# Calculated band gap and mean nearest-neighbour distance of single layers

For 15 single layers, the band gap and mean nearest-neighbour distance were calculated with PBE using the unnamed code, and the values are given below.

```json
[
  {"crystal": "ZrTiTe2Se2", "band gap (eV)": 0.000, "mean nearest-neighbour distance (Å)": 2.6828},
  {"crystal": "TiSnSe2S2", "band gap (eV)": 0.000, "mean nearest-neighbour distance (Å)": 2.5178},
  {"crystal": "Ga2Sb2Te3SeS2", "band gap (eV)": 0.000, "mean nearest-neighbour distance (Å)": 2.6792},
  {"crystal": "ZrTi2Se6", "band gap (eV)": 0.000, "mean nearest-neighbour distance (Å)": 2.5917},
  {"crystal": "InFe3Cl4O4", "band gap (eV)": 0.000, "mean nearest-neighbour distance (Å)": 2.1343},
  {"crystal": "MoSnS4", "band gap (eV)": 0.000, "mean nearest-neighbour distance (Å)": 2.4518},
  {"crystal": "TaMoSe4", "band gap (eV)": 0.000, "mean nearest-neighbour distance (Å)": 2.5683},
  {"crystal": "Ga4Te3Se2S", "band gap (eV)": 0.178, "mean nearest-neighbour distance (Å)": 2.4966},
  {"crystal": "Sc4Te5Se", "band gap (eV)": 0.391, "mean nearest-neighbour distance (Å)": 2.8118},
  {"crystal": "Bi2Sb2Te4SeS", "band gap (eV)": 0.716, "mean nearest-neighbour distance (Å)": 2.9186},
  {"crystal": "Mg2Sb2Se5S", "band gap (eV)": 1.001, "mean nearest-neighbour distance (Å)": 2.5196},
  {"crystal": "Mg2Sb2Se3S3", "band gap (eV)": 1.084, "mean nearest-neighbour distance (Å)": 2.4743},
  {"crystal": "SnPb3Se2S2", "band gap (eV)": 1.427, "mean nearest-neighbour distance (Å)": 2.7389},
  {"crystal": "Mo3SeS5", "band gap (eV)": 1.634, "mean nearest-neighbour distance (Å)": 2.4260},
  {"crystal": "MgSn2O3", "band gap (eV)": 2.149, "mean nearest-neighbour distance (Å)": 2.1244}
]
```

In this set, the mean nearest-neighbour distance and the band gap appear to be unrelated. The mean nearest-neighbour distance ranges from 2.1244 Å for MgSn2O3 to 2.9186 Å for Bi2Sb2Te4SeS.